For 11 crystals that contain germanium, the density and volume per atom were calculated with PBE in GPAW, and the results are collected below. The mean atomic mass in the table is not a result of the calculations but follows directly from the formula.

```
crystal	structure	density (g/cm³)	volume per atom (Å³)	mean atomic mass (u)
Ge2CO6	C2	4.008	11.660	28.1
V2GeSnH2	Pmm2	6.922	11.805	49.2
TiNbSi3Ge	C2	5.521	14.921	49.6
Si6Ge9Sn	P3m1	4.213	23.179	58.8
V5Ge3	I4/mcm	7.034	13.946	59.1
Co2Pd2Si3Ge	Pm	7.335	13.798	60.9
Ga3Ge	P6_3/mmc	6.136	19.067	70.4
Ge11Sn	P3m1	5.098	24.908	76.5
TaSiGe	P3_212	10.031	15.542	93.9
HfPdGe2	P4/mmm	10.473	17.051	107.5
Ge2SnPb	P3m1	6.236	31.364	117.8
```

The volume per atom ranges from 11.660 Å³ for Ge2CO6 up to 31.364 Å³ for Ge2SnPb. Crystals with a higher mean atomic mass tend to have a larger volume per atom as well. One exception is TaSiGe, which has a higher mean atomic mass than Si6Ge9Sn (93.9 u against 58.8 u) but a smaller volume per atom (15.542 Å³ against 23.179 Å³).

PBE usually gives volumes slightly larger than measured, and so densities slightly too low.